# Birefringence, shear modulus, effective hole mass and band gap of crystals that contain lithium

We list below the birefringence, shear modulus, effective hole mass and band gap of 8 crystals that contain lithium. None of these numbers is measured: all come from PBEsol calculations run in VASP.

| crystal | structure | birefringence, extraordinary less ordinary index | shear modulus (GPa) | hole mass (mₑ) | band gap (eV) |
|---|---|---|---|---|---|
| LiAlO2 | P4_12_12 | -0.0204 | 50 | 2.507 | 4.628 |
| Na3LiBr4 | Pm-3m | 0.0000 | 13 | 0.925 | 4.191 |
| LiScO2 | R-3m | -0.2962 | 70 | 1.120 | 3.809 |
| Na3LiH4 | Pm-3m | 0.0000 | 24 | 0.961 | 3.405 |
| Li2Se | antifluorite | 0.0000 | 27 | 0.558 | 2.808 |
| BaCaLi2H6 | Fm-3m | 0.0000 | 49 | 0.306 | 1.725 |
| Li4Mg3ZnAs4 | P-43m | 0.0000 | 38 | 0.229 | 1.181 |
| LiAg3Cl4 | Pm-3m | 0.0000 | 10 | 0.692 | 0.908 |

The shear modulus is highest for LiScO2, at 70 GPa, and lowest for LiAg3Cl4, at 10 GPa. In most of the table, the shear modulus falls as the birefringence rises, so that a higher birefringence tends to come with a lower shear modulus.